Crystals that contain chlorine compared by band gap and volume per atom

For 13 crystals that contain chlorine, the following table gives the band gap and volume per atom as calculated with PBEsol in Quantum ESPRESSO. The mean atomic mass is fixed by the formula, so it is not a calculated result like the rest.

```
crystal             band gap (eV)  volume per atom (Å³)  mean atomic mass (u)
Cs5Br4Cl (I4/m)             4.384                45.333                101.96
Cs3KCl4 (Pm-3m)             4.707                38.797                 72.45
Cs2ClF (P4/mmm)             4.705                35.008                 80.07
Rb4HCl3 (Imma)              3.328                33.251                 56.15
Cs2PbCl6 (Fm-3m)            1.322                31.418                 76.19
Cs2AgBiCl6 (Fm-3m)          1.587                30.439                 79.54
KCl (rock salt)             5.107                30.382                 37.27
K2NaCl3 (P-3m1)             5.010                27.264                 34.59
K2CuSbCl6 (Fm-3m)           0.523                26.014                 47.62
K2WCl6 (Fm-3m)              0.000                25.169                 52.75
Li2HSeCl (Imma)             3.238                19.474                 25.86
RbClO3 (P2_1/m)             5.466                19.377                 33.78
NaClO3 (P2_13)              5.598                14.263                 21.29
```

As a rule of thumb, the volume per atom tends to be larger where the mean atomic mass is higher. There are exceptions. Not every crystal fits, though. Cs2AgBiCl6 has a higher mean atomic mass than Cs3KCl4 (79.54 u against 72.45 u), yet a smaller volume per atom (30.439 Å³ against 38.797 Å³). The 5 crystals that contain caesium have a mean volume per atom of 36.199 Å³. The others average 24.399 Å³. These results do not show whether each crystal can be made. Some of them exist only on paper so far.